A worked example: surface energy, mean nearest-neighbour distance, electron affinity and minimum direct gap in films with (010) faces that contain tellurium

Here we look at 9 films with (010) faces that contain tellurium. For each one, the surface energy, mean nearest-neighbour distance, electron affinity and minimum direct gap were computed with PBEsol, using VASP, and the results are collected in the table.

```
crystal           crystal structure    film  surface energy (J/m²)  mean nearest-neighbour distance (Å)  electron affinity (eV)  minimum direct gap (eV)
Sn2Sb2Te5(010)                   Cm  12.4 Å                  0.239                               2.8996                    4.08                      0.5
Mg3ZnCd2Te6(010)                 Cm   6.8 Å                  0.349                               2.7054                    3.53                      1.9
Zn2CdHg3Te6(010)                 Cm  13.4 Å                  0.189                               2.6779                    4.16                      0.9
Bi2Sb2Te3S3(010)                 Cm   4.1 Å                  0.237                               2.5817                    3.58                      1.5
Cd4Te2SeS(010)                   Cm   4.4 Å                  0.235                               2.5652                    3.61                      2.0
Sb2TeSeS(010)                P2_1/m   8.1 Å                  0.291                               2.5644                    3.84                      1.3
Hg4TeSeS2(010)                   Cm   6.5 Å                  0.201                               2.5502                    4.53                      0.8
Cd4TeSeS2(010)                   Cm   4.3 Å                  0.258                               2.5041                    3.61                      2.3
TeO2(010)                P2_12_12_1   4.9 Å                  0.408                               1.8683                    2.65                      3.0
```

A crystal with a larger electron affinity will, more often than not, have a smaller minimum direct gap. The trend breaks for Cd4TeSeS2(010) and Mg3ZnCd2Te6(010): Cd4TeSeS2(010) has a larger electron affinity (3.61 eV, against 3.53 eV for Mg3ZnCd2Te6(010)), but the minimum direct gap of Cd4TeSeS2(010) is larger, at 2.3 eV against 1.9 eV. A mean minimum direct gap of 1.1 eV for the 3 crystals that contain antimony stands against 1.8 eV for all the others.